### Crystals that contain aluminium: volume per atom, band gap, elastic constant C33 and elastic constant C44

The following table gives volume per atom, band gap, elastic constant C33 and elastic constant C44 for 6 crystals that contain aluminium. Each value is a calculated one. The method is PBE, and the program is VASP.

```json
[
  {"crystal": "Al2GaB2N5 (R3m)", "volume per atom (Å³)": 9.00, "band gap (eV)": 2.88, "C33 (GPa)": 592.3, "C44 (GPa)": 106.4},
  {"crystal": "AlGa5As5P (P3m1)", "volume per atom (Å³)": 23.20, "band gap (eV)": 0.49, "C33 (GPa)": 145.6, "C44 (GPa)": 33.9},
  {"crystal": "Ti2AlNi2P (R3m)", "volume per atom (Å³)": 14.70, "band gap (eV)": 0.35, "C33 (GPa)": 263.1, "C44 (GPa)": 75.3},
  {"crystal": "AlGa2SbP2 (P3m1)", "volume per atom (Å³)": 23.86, "band gap (eV)": 0.00, "C33 (GPa)": 134.4, "C44 (GPa)": 34.3},
  {"crystal": "TiTaAl5Co (P4/mmm)", "volume per atom (Å³)": 15.21, "band gap (eV)": 0.00, "C33 (GPa)": 222.8, "C44 (GPa)": 93.3},
  {"crystal": "Al2Ga2SbAs3 (R3m)", "volume per atom (Å³)": 25.26, "band gap (eV)": 0.00, "C33 (GPa)": 120.7, "C44 (GPa)": 32.1}
]
```

The band gap and the elastic constant C33 tend to rise together. A larger band gap usually goes with a higher elastic constant C33. AlGa5As5P and Ti2AlNi2P go against this trend. AlGa5As5P has the larger band gap of the two, 0.49 eV against 0.35 eV. Yet its elastic constant C33 is lower: 145.6 GPa against 263.1 GPa.